**Calculated values of maximum atomic spin moment and formation energy for a set of crystals of space group F-43m that contain oxygen**

For this table we calculated the maximum atomic spin moment and formation energy of 11 crystals of space group F-43m that contain oxygen, using PBE as implemented in VASP. Mean atomic masses are taken from the formulas and are not part of the calculated output.

\begin{tabular}{lrrr}
\hline
crystal & mean atomic mass (u) & max. spin moment of an atom (μB) & formation energy (eV/atom) \\
\hline
SrCaFePbO6 & 49 & 2.8 & -1.714 \\
MgV4O8 & 27 & 1.3 & -2.370 \\
EuHfTiPbO6 & 68 & 6.6 & -2.830 \\
CsLaTaFeO6 & 60 & 4.0 & -2.282 \\
NaLiTi4O8 & 25 & 0.1 & -2.813 \\
MgMnRh4O8 & 44 & 4.2 & -1.125 \\
CaFePbBiO6 & 61 & 2.5 & -1.371 \\
MgAl4CuO8 & 23 & 0.6 & -2.631 \\
BaNbCrPbO6 & 59 & 2.7 & -2.312 \\
RbLiTi4O8 & 29 & 0.2 & -2.607 \\
Cu4SiSnO8 & 38 & 0.6 & -1.059 \\
\hline
\end{tabular}

On the whole, maximum atomic spin moment and mean atomic mass rise together here: a larger maximum atomic spin moment usually comes with a higher mean atomic mass. One exception is MgMnRh4O8. Its maximum atomic spin moment is larger than that of CaFePbBiO6 (4.2 μB against 2.5 μB), yet its mean atomic mass is lower (44 u against 61 u). The mean maximum atomic spin moment is 3.6 μB for the 4 crystals that contain lead and 1.6 μB for all the others. Keep in mind that these results say nothing about whether each crystal can be made. Some are known only from calculations.